For 12 point defects in crystals that contain zirconium, the density of states near the Fermi level, distance to the site's neighbours and change in volume per atom were calculated with PBE using VASP 6.6.1, and the results are collected below.

| crystal | crystal structure | defect | DOS within 0.4 eV of the Fermi level (states/eV per atom) | mean distance to neighbours (Å) | change in volume (%) |
|---|---|---|---|---|---|
| ZrNbSi2 | Pmc2_1 | 12.5% Sc | 0.472 | 2.7174 | -0.11 |
| ZrMoN2 | P-6m2 | Cl-doped, cell of 36 atoms | 0.484 | 2.5933 | 5.15 |
| Zr2HfN3 | P-3m1 | 25% Na | 0.276 | 2.5829 | 2.21 |
| ZrHf2C3 | Immm | S-doped, cell of 30 atoms | 0.161 | 2.4966 | 2.52 |
| Zr4HfN5 | R-3m | 8.33% Sn | 0.311 | 2.4142 | 1.96 |
| ZrTiC2 | R-3m | Y-doped, cell of 28 atoms | 0.186 | 2.3906 | 1.46 |
| ZrWN2 | P-6 | 16.7% Bi | 0.205 | 2.3763 | 1.87 |
| ZrHfN2 | C2/m | 25% O | 0.344 | 2.3572 | 0.39 |
| Zr2Hf3N5 | R-3m | 20% O | 0.343 | 2.3244 | 0.34 |
| Zr4CN3 | R-3m | 6.25% Hf | 0.276 | 2.2644 | -0.26 |
| ZrTaC2 | R-3m | Ti-doped, cell of 28 atoms | 0.277 | 2.2427 | -0.44 |
| Zr3MoN4 | P-6m2 | Ti-doped, cell of 32 atoms | 0.542 | 2.2172 | -1.28 |

Across the table, a larger distance to the site's neighbours and a larger change in volume per atom generally occur together. Exceptions exist. One is ZrNbSi2 with 12.5% Sc, whose distance to the site's neighbours of 2.7174 Å is larger than the 2.4142 Å of Zr4HfN5 with 8.33% Sn, while its change in volume per atom of -0.11 % is smaller than the 1.96 % of Zr4HfN5 with 8.33% Sn. Of all entries, ZrNbSi2 with 12.5% Sc has the largest distance to the site's neighbours, at 2.7174 Å, and Ti-doped Zr3MoN4 the smallest distance to the site's neighbours, at 2.2172 Å.